Calculated effective electron mass and band gap of crystals of four elements

The table below gives the effective electron mass and band gap of 8 crystals of four elements, calculated with PBEsol in VASP.

| crystal | electron mass (mₑ) | band gap (eV) |
|---|---|---|
| TiSi2GeO8 (Pm) | 1.0 | 1.349 |
| TaNbAl2O8 (Cmmm) | 0.9 | 1.570 |
| Na6InAuS4 (R-3) | 0.8 | 0.930 |
| ScInB2O6 (R-3) | 0.7 | 4.080 |
| K3NaBr2O (I4mm) | 0.4 | 1.049 |
| YCuSO (R3m) | 0.3 | 1.010 |
| RbK2Au3Sb2 (R3m) | 0.2 | 0.994 |
| Mg3ZnTe2Se2 (C2) | 0.2 | 1.945 |

No clear pattern links the effective electron mass to the band gap in these data.